# Crystals that contain cobalt: net spin moment per atom and formation energy

The following table gathers calculated net spin moment per atom and formation energy for 14 crystals that contain cobalt. The calculations were performed in VASP 6.6.1 at the PBE level.

| crystal | structure | net moment per atom (μB) | formation energy (eV/atom) |
|---|---|---|---|
| La2FeCoO6 | Fm-3m | 0.500 | -2.33 |
| CdCo2O3 | I-4m2 | 1.000 | -0.75 |
| Mn4CoSiB2 | I4/mcm | 1.206 | -0.37 |
| V9CoC6 | I4/m | 0.000 | -0.32 |
| CaFeCoSb2 | I-4m2 | 0.359 | -0.25 |
| Ta2NbCo8Mo | P3m1 | 0.436 | -0.15 |
| AlCoCu | Pm | 0.197 | -0.11 |
| LuCo4Sn2 | P4_2/mnm | 0.764 | -0.07 |
| CrGa2Co3W2 | Pn-3m | 0.249 | -0.02 |
| SrCo3Ni2Sn | P6_3/mmc | 0.641 | 0.00 |
| Co7Cu | P4/mmm | 1.414 | 0.05 |
| CoCu3 | P-6m2 | 0.382 | 0.08 |
| Co3Cu | C2/m | 1.230 | 0.10 |
| Cd2Co3C | P4_332 | 0.348 | 0.46 |

Of the crystals in the table, Cd2Co3C has the highest formation energy, at 0.46 eV/atom, and La2FeCoO6 the lowest, at -2.33 eV/atom. No evident connection between the formation energy and the net spin moment per atom emerges from these values. It should be borne in mind that such calculations say nothing about whether every one of these crystals can be synthesised. Some are purely hypothetical.